Crystals of space group R3: longitudinal speed of sound and elastic constant C44

The 17 crystals of space group R3 in the following table are characterised by their longitudinal speed of sound and elastic constant C44, each value being the result of a calculation with r2SCAN in the unnamed plane-wave code.

| crystal | longitudinal speed of sound (km/s) | C44 (GPa) |
|---|---|---|
| Zn6Se5S | 4.58 | 25.4 |
| TaNbAg2O6 | 5.26 | 32.2 |
| La4Y2O9 | 5.31 | 65.0 |
| AlGaIn2O6 | 6.88 | 82.6 |
| Y3AlO6 | 7.02 | 77.1 |
| MgSc2HfO6 | 7.20 | 84.9 |
| ScGa5N6 | 7.37 | 86.5 |
| LuAl3O6 | 7.68 | 108.3 |
| ScGa3O6 | 7.69 | 83.9 |
| Zn2SiSnO6 | 7.73 | 103.6 |
| Sc3InO6 | 7.85 | 83.7 |
| Sc2AlInO6 | 8.00 | 86.7 |
| Al2GaInO6 | 8.04 | 103.7 |
| Sc2AlN3 | 8.26 | 132.7 |
| Sc2AlGaO6 | 8.36 | 90.7 |
| ScAl2GaO6 | 9.00 | 102.5 |
| Al3GaO6 | 9.77 | 129.3 |

The longitudinal speeds of sound range from 4.58 km/s for Zn6Se5S up to 9.77 km/s for Al3GaO6. Comparing the longitudinal speed of sound with the elastic constant C44, one finds that the two mostly rise together, a higher longitudinal speed of sound going with a higher elastic constant C44 in most of the table. The tendency does not hold everywhere. Compared with LuAl3O6, Sc2AlInO6 has the higher longitudinal speed of sound (8.00 km/s against 7.68 km/s) but an elastic constant C44 that is lower, 86.7 GPa against 108.3 GPa.